**Calculated elastic constant C12 and formation energy for crystals that contain arsenic**

Let's start with the table. It has 8 crystals that contain arsenic, and the elastic constant C12 and formation energy for each come from calculations with PET-OMat-S in UPET.

```
crystal	structure	C12 (GPa)	formation energy (eV/atom)
MgPtAs2	R3m	88.44	-0.10
Al3Ga2Sb2As3	R3m	32.13	-0.26
Al4InSb2As3	R3m	34.54	-0.27
Al5In2Sb2As5	R3m	34.56	-0.30
CsY2AsC	P4mm	37.02	-0.38
Ba2NaLiAs2	P-62m	24.16	-0.89
SrMg2AsP	P3m1	29.59	-0.96
Sr3AsBr3	Pm-3m	7.30	-1.93
```

Now compare formation energy with elastic constant C12: crystals with a higher formation energy mostly have a higher elastic constant C12 too. Not every crystal fits, though. Al3Ga2Sb2As3 has a formation energy of −0.26 eV/atom against −0.38 eV/atom for CsY2AsC, but its elastic constant C12, at 32.13 GPa, is lower than the 37.02 GPa of CsY2AsC. For elastic constant C12, the two ends are MgPtAs2 at 88.44 GPa and Sr3AsBr3 at 7.30 GPa.